Results for crystals of space group P4mm that contain oxygen: Young's modulus and lattice parameter a

Below are 6 crystals of space group P4mm that contain oxygen with their Young's modulus and lattice parameter a, as calculated in VASP 6.6.1 with rev-vdW-DF2. Unlike the other columns, the mean atomic mass needs no calculation beyond the formula.

| crystal | Young's modulus (GPa) | a (Å) | mean atomic mass (u) |
|---|---|---|---|
| GeSnO2 | 59.84 | 3.72 | 55.83 |
| GePbO2 | 50.92 | 3.78 | 77.96 |
| PbTiO3 | 119.79 | 3.90 | 60.61 |
| SnPbO2 | 50.66 | 3.92 | 89.48 |
| MgPbO2 | 39.26 | 3.96 | 65.88 |
| ZnPbO2 | 39.84 | 4.01 | 76.14 |

The highest Young's modulus in the table belongs to PbTiO3 (119.79 GPa), the lowest Young's modulus to MgPbO2 (39.26 GPa). There is a rough trend that the lattice parameter a is smaller where the Young's modulus is higher. PbTiO3 and GeSnO2 do not follow this. The Young's modulus of PbTiO3 is higher (119.79 GPa versus 59.84 GPa), but its lattice parameter a of 3.90 Å is larger than the 3.72 Å of GeSnO2.